# Effective electron mass and mean nearest-neighbour distance computed for crystals of three elements

Below are effective electron mass and mean nearest-neighbour distance of 14 crystals of three elements. All values were calculated with SCAN using VASP 6.6.1.

```
crystal      structure  electron mass (mₑ)  mean nearest-neighbour distance (Å)
RbPbBr3           Pnma                0.62                               3.0723
K3SbTe4          I-43m                0.42                               3.0331
Ca3SbCl3         Pm-3m                0.46                               2.9678
ZrPtGe    half-Heusler                1.16                               2.6520
Al2CdS4         spinel                0.44                               2.4370
Al5Sb2P3           R3m                0.34                               2.4245
LuNbO4            P2_1                1.97                               2.0095
AlBiO3          I4/mcm                0.23                               2.0075
Ga3InN4             Pm                0.13                               1.9636
HfGeO4            Cmmm                0.36                               1.9301
VAuO3              R-3                2.02                               1.8804
TaNbO5          Pmn2_1                0.63                               1.8642
TiSnO4              Cc                3.95                               1.8279
GaBN2              R3m                0.43                               1.6487
```

The mean nearest-neighbour distance ranges from 1.6487 Å for GaBN2 to 3.0723 Å for RbPbBr3. Knowing the mean nearest-neighbour distance of an entry says little about its effective electron mass in this table. LuNbO4: mean nearest-neighbour distance 2.0095 Å, effective electron mass 1.97 mₑ. AlBiO3: mean nearest-neighbour distance 2.0075 Å, effective electron mass 0.23 mₑ. Close in mean nearest-neighbour distance, far apart in effective electron mass.